For 13 crystals that contain titanium we calculated the formation energy, volume per atom and density with SevenNet-0 in SevenNet, and the table collects those values. Some of these crystals exist only on paper, and calculations like these cannot tell us which of them can be made.

```
crystal             formation energy (eV/atom)  volume per atom (Å³)  density (g/cm³)
TiSi3Ge4 (P-43m)                         0.155                  22.9              3.8
TiTaCo3Ru3 (P-4m2)                      -0.220                  13.3             11.0
TiRuCN (R3m)                            -0.508                  10.4              7.0
HfTi2Ni3Sn3 (Imm2)                      -0.564                  18.1              8.2
TiVWN3 (P3m1)                           -0.953                   9.7              9.2
Cs4TiGeCl12 (R-3m)                      -1.723                  33.1              3.0
TiPbSO2 (P4/mmm)                        -1.766                  15.3              6.9
BaTi2PbO6 (Amm2)                        -2.743                  13.3              6.7
HfTiNb2O8 (Pm)                          -2.860                  12.0              6.2
Ba3ZrTiSnO9 (Amm2)                      -2.881                  14.4              6.3
TiO2 (P6_222)                           -3.045                  20.1              2.2
ZrTi2O6 (C2)                            -3.061                  20.8              2.5
Ba2ZrTiO6 (P4mm)                        -3.184                  14.3              5.9
```

Now compare density with volume per atom: crystals with a higher density mostly have a smaller volume per atom. Against the trend, HfTi2Ni3Sn3 has a higher density than HfTiNb2O8, 8.2 g/cm³ against 6.2 g/cm³, and a volume per atom that is larger, 18.1 Å³ against 12.0 Å³.

The density of HfTi2Ni3Sn3 is higher than that of HfTiNb2O8, even with a larger volume per atom. That comes down entirely to mass: the atoms of HfTi2Ni3Sn3 average 89.6 u, while those of HfTiNb2O8 average 45.0 u. Among these crystals, TiTaCo3Ru3 has the highest density, 11.0 g/cm³, while TiO2 has the lowest, 2.2 g/cm³.